**Table of calculated mean nearest-neighbour distance, minimum optical phonon frequency and maximum zone-centre phonon frequency without LO shift: crystals of four elements**

The values in this table come from MACE-MPA-0 calculations in MACE 0.3.16 and cover the mean nearest-neighbour distance, minimum optical phonon frequency and maximum zone-centre phonon frequency without LO shift of 20 crystals of four elements.

| crystal | structure | mean nearest-neighbour distance (Å) | min. optical phonon at Γ (cm⁻¹) | max. phonon at Γ, no LO shift (cm⁻¹) |
|---|---|---|---|---|
| LaTiAl2O6 | P4/nbm | 1.96 | -291.9 | 940.5 |
| TiSnPb2O6 | R3m | 2.09 | -99.1 | 720.4 |
| CaLaScO4 | I4mm | 2.12 | -105.5 | 626.8 |
| CaMgPt6O8 | Pm-3 | 2.12 | 17.9 | 524.6 |
| Mg2ZnCuO4 | P4mm | 2.12 | 106.9 | 506.4 |
| Zr2HfTi2O10 | R-3m | 2.12 | -92.8 | 653.9 |
| La2SnPbO6 | I4/m | 2.18 | -218.2 | 669.9 |
| Y2GaInO6 | P-3m1 | 2.20 | -179.7 | 618.8 |
| Y2AlGa2N5 | R-3m | 2.21 | -154.1 | 618.3 |
| ZrMoCN | R3m | 2.22 | 86.7 | 459.1 |
| K2CaTiO4 | Pmm2 | 2.23 | -436.5 | 573.3 |
| Ti6AlGaC2 | P4/mmm | 2.24 | 125.7 | 603.1 |
| GaInAsP | Pmn2_1 | 2.45 | 63.4 | 335.2 |
| Hf2TaNiSi4 | Pm | 2.47 | 84.1 | 406.1 |
| Al2FeCo4Mo | R-3m | 2.49 | 116.1 | 315.0 |
| Zr2TiNiSi4 | Pm | 2.49 | 91.9 | 361.8 |
| MnFeNi9Pt | P4mm | 2.51 | 89.9 | 257.8 |
| La2AlGa3Ni2 | Cmmm | 2.64 | 64.3 | 299.6 |
| La2TiCuSe6 | Fm-3m | 2.65 | -99.7 | 251.9 |
| CuAuSn6Bi2 | C2 | 2.84 | 25.1 | 129.3 |

CuAuSn6Bi2 has the largest mean nearest-neighbour distance in the table, at 2.84 Å, and LaTiAl2O6 the smallest, at 1.96 Å. Ranking the crystals by maximum zone-centre phonon frequency without LO shift and by mean nearest-neighbour distance gives broadly opposite orders, with a higher maximum zone-centre phonon frequency without LO shift usually meaning a smaller mean nearest-neighbour distance. Y2AlGa2N5 departs from this tendency: its maximum zone-centre phonon frequency without LO shift is higher than that of Mg2ZnCuO4 (618.3 cm⁻¹ against 506.4 cm⁻¹), yet its mean nearest-neighbour distance is larger (2.21 Å against 2.12 Å).

The phonon frequencies below follow the usual convention, in which a negative sign marks an imaginary frequency. An imaginary frequency indicates that the structure is not stable as it stands.